Band gaps in a set of crystals that contain iodine

Calculations with PBEsol in VASP provide the band gaps of 6 crystals that contain iodine, which are given in the table below. All structures were first relaxed with PBE, and the calculations were then performed on them. Of the quantities listed, only the mean atomic mass is obtained from the formula rather than from the calculations.

| crystal | structure | mean atomic mass (u) | band gap (eV) |
|---|---|---|---|
| CsPbI3 | P4/mbm | 144.2 | 1.5 |
| Cs2Pb2I3Br3 | Pmmm | 130.1 | 1.4 |
| Cs2SnI6 | Fm-3m | 127.3 | 0.2 |
| BaIF | P4/nmm | 94.4 | 3.9 |
| Na3CuI4 | R-3m | 80.0 | 1.7 |
| Cs2INO8 | I-4m2 | 44.6 | 0.0 |

The band gap ranges from 0.0 eV for Cs2INO8 to 3.9 eV for BaIF. In this table, the band gap and the mean atomic mass show no clear relation.